# Table of maximum atomic spin moment and maximum gap near the Fermi level for point defects in crystals that contain silicon

For 12 point defects in crystals that contain silicon we calculated the maximum atomic spin moment and maximum gap near the Fermi level with HSE06@PBE, using GPAW, and the results are collected in the following table. The geometries were not relaxed in this step, but earlier with PBEsol.

| crystal | crystal structure | defect | max. spin moment of an atom (μB) | max. gap near the Fermi level (eV) |
|---|---|---|---|---|
| NbSi2BiO8 | I-4m2 | P-doped, cell of 36 atoms | 0.23 | 0.87 |
| Si3Ge3N8 | Pm | 12.5% O | 0.20 | 1.30 |
| YNbSi2O8 | I-4 | P-doped, cell of 24 atoms | 0.57 | 1.45 |
| In2Si2O7 | C2/m | Bi-doped, cell of 33 atoms | 0.17 | 1.45 |
| HfSiSn2O8 | Cmmm | P-doped, cell of 24 atoms | 0.32 | 1.92 |
| SnSiO4 | I-4 | Bi-doped, cell of 30 atoms | 0.12 | 2.01 |
| SiGeSn2O8 | C2 | Sb-doped, cell of 24 atoms | 0.19 | 2.10 |
| Si3N4 | I-43d | C-doped, cell of 28 atoms | 0.22 | 2.40 |
| Si2CO6 | C2 | 25% Sb | 0.20 | 3.10 |
| SiGeO4 | P2_1 | F interstitial, cell of 25 atoms | 0.38 | 3.17 |
| Si2N2O | Cmc2_1 | 16.7% P | 0.29 | 3.19 |
| SiO2 | Ima2 | 12.5% N | 0.28 | 3.63 |

Sorting by maximum gap near the Fermi level leaves the maximum atomic spin moment without a clear pattern. SiO2 with 12.5% N has the largest maximum gap near the Fermi level here, 3.63 eV, while P-doped NbSi2BiO8 has the smallest maximum gap near the Fermi level, 0.87 eV.